## Data set: entropy at 298 K and maximum zone-centre phonon frequency without LO shift of crystals with the cubic Laves structure

Here we report the entropy at 298 K and maximum zone-centre phonon frequency without LO shift for 11 crystals with the cubic Laves structure, all calculated with PBEsol using Quantum ESPRESSO.

```
crystal  entropy at 298 K (J/(K·mol of atoms))  max. phonon at Γ, no LO shift (cm⁻¹)
NaZn2                                     39.0                                   201
SrPd2                                     40.3                                   227
NaPt2                                     37.3                                   249
CaPd2                                     36.9                                   263
ZrW2                                      33.5                                   269
YRh2                                      36.0                                   275
LaAl2                                     32.3                                   328
HfMo2                                     33.1                                   345
Cu2Au                                     39.4                                   355
YAl2                                      28.0                                   398
ScAl2                                     25.1                                   476
```

The maximum zone-centre phonon frequency without LO shift and the entropy at 298 K tend to move in opposite directions: a higher maximum zone-centre phonon frequency without LO shift usually comes with a lower entropy at 298 K. Cu2Au breaks the pattern relative to ZrW2. Its maximum zone-centre phonon frequency without LO shift is higher (355 cm⁻¹ against 269 cm⁻¹), while its entropy at 298 K is higher (39.4 J/(K·mol of atoms) against 33.5 J/(K·mol of atoms)). The series ScAl2 476 cm⁻¹, YAl2 398 cm⁻¹, LaAl2 328 cm⁻¹ replaces one element by the next one down its group, and the maximum zone-centre phonon frequency without LO shift drops at every step.